## Single layers that contain phosphorus: band gap and mean nearest-neighbour distance from calculation

Using VASP at the revTPSS level, the band gap and mean nearest-neighbour distance were worked out for 6 single layers that contain phosphorus, as the table shows.

| crystal | band gap (eV) | mean nearest-neighbour distance (Å) |
|---|---|---|
| AgBiP2Se6 | 1.635 | 2.334 |
| SiGe5P6 | 1.639 | 2.330 |
| GeP | 1.694 | 2.352 |
| Si2GeP3 | 1.783 | 2.279 |
| Si5GeP6 | 1.833 | 2.273 |
| SiP | 1.888 | 2.266 |

Crystals with a larger band gap mostly had a smaller mean nearest-neighbour distance. Not every pair followed this tendency. GeP had the larger band gap (1.694 eV against 1.635 eV for AgBiP2Se6), yet its mean nearest-neighbour distance was larger: 2.352 Å against 2.334 Å. The largest band gap belonged to SiP (1.888 eV), the smallest to AgBiP2Se6 (1.635 eV).